Here are 12 crystals of three elements. The effective hole mass and band gap in each row come from r2SCAN calculations run in the unnamed plane-wave code. The geometries come from an earlier relaxation with PBEsol, not from the method used for the values.

| crystal | structure | hole mass (mₑ) | band gap (eV) |
|---|---|---|---|
| Si8Ge3Sn | P1 | 0.18 | 0.64 |
| Si4GeSn | P-1 | 0.17 | 0.65 |
| TaSbO4 | I-4m2 | 0.59 | 0.78 |
| Sn3CO8 | R3m | 4.29 | 0.95 |
| Si2SnC3 | Imm2 | 0.57 | 1.40 |
| Ba3B2As4 | P2_12_12_1 | 1.68 | 1.63 |
| WMoO6 | P2_1 | 1.65 | 1.65 |
| AlInO3 | Cm | 2.83 | 2.43 |
| SnSiO4 | P2 | 5.63 | 2.84 |
| Zr4SiO10 | R-3m | 8.32 | 2.92 |
| Zr4HfO10 | R-3m | 0.72 | 3.96 |
| Al4SnO8 | C2/m | 4.24 | 4.30 |

Crystals with a larger effective hole mass mostly have a larger band gap too. Compare Sn3CO8 and Zr4HfO10. The effective hole mass of Sn3CO8 is larger, 4.29 mₑ against 0.72 mₑ, but its band gap is smaller: 0.95 eV against 3.96 eV.